Calculations with PBEsol, run in the unnamed plane-wave code, provide the work function, maximum atomic spin moment and mean nearest-neighbour distance of the 6 films that contain vanadium below.

| crystal | film | work function (eV) | max. spin moment of an atom (μB) | mean nearest-neighbour distance (Å) |
|---|---|---|---|---|
| V2AlFe3(101) | 11 Å, Fe at the surface | 3.89 | 1.813 | 2.349 |
| Hf2V2SeO7(010) | 13 Å, Se at the surface | 5.20 | 1.077 | 1.991 |
| Ca3V3Se2O7(100) | 8 Å, Se at the surface | 4.77 | 1.069 | 1.995 |
| Ti2VSi2Ge(010) | 9 Å, V at the surface | 4.32 | 0.920 | 2.534 |
| VFeMoB4(001) | 12 Å, V at the surface | 3.77 | 0.839 | 1.941 |
| Zr2Ti3V10C10(11-20) | 7 Å, Zr at the surface | 3.44 | 0.371 | 1.972 |

Hf2V2SeO7(010) shows the largest work function in the table, at 5.20 eV, while Zr2Ti3V10C10(11-20) shows the smallest work function, at 3.44 eV. The maximum atomic spin moment and the work function mostly rise together: a larger maximum atomic spin moment usually comes with a larger work function. Compared with Ca3V3Se2O7(100), V2AlFe3(101) has a larger maximum atomic spin moment (1.813 μB against 1.069 μB) and still a work function that is smaller (3.89 eV against 4.77 eV).